For 10 crystals that contain gallium, the effective electron mass, effective hole mass and minimum direct gap were calculated with AM05. The calculations were done in VASP. The table shows the results. A relaxation with r2SCAN was done first. The calculations here use the resulting structures. The mean atomic mass is not a calculated result. It follows directly from the chemical formula.

```
crystal     structure  mean atomic mass (u)  electron mass (mₑ)  hole mass (mₑ)  minimum direct gap (eV)
Al2GaB3N6        P3m1                 20.01               0.573             0.7                      3.7
Ga2HgS4           I-4                 66.90               0.193             0.4                      1.6
Ga2HgSe4          I-4                 93.70               0.113             0.2                      1.0
Ga5AsP3N         Imm2                 53.05               0.080             0.2                      0.5
AlGa2In2P5        R3m                 55.09               0.103             0.2                      0.9
GaAlN2             Cm                 31.18               0.249             0.6                      3.0
Ga2O3            R-3c                 37.49               0.231             1.4                      3.0
GaInP2           P3m1                 61.62               0.089             0.2                      0.6
YSc4GaN6           Cm                 35.21               0.235             0.6                      0.4
Ga2CdS4        spinel                 54.30               0.113             0.7                      1.6
```

When the minimum direct gap is larger, the effective hole mass is usually larger too. Comparing Ga2HgSe4 and YSc4GaN6 shows an exception. The minimum direct gap is larger for Ga2HgSe4 (1.0 eV) than for YSc4GaN6 (0.4 eV). The effective hole mass, however, is smaller for Ga2HgSe4 (0.2 mₑ) than for YSc4GaN6 (0.6 mₑ).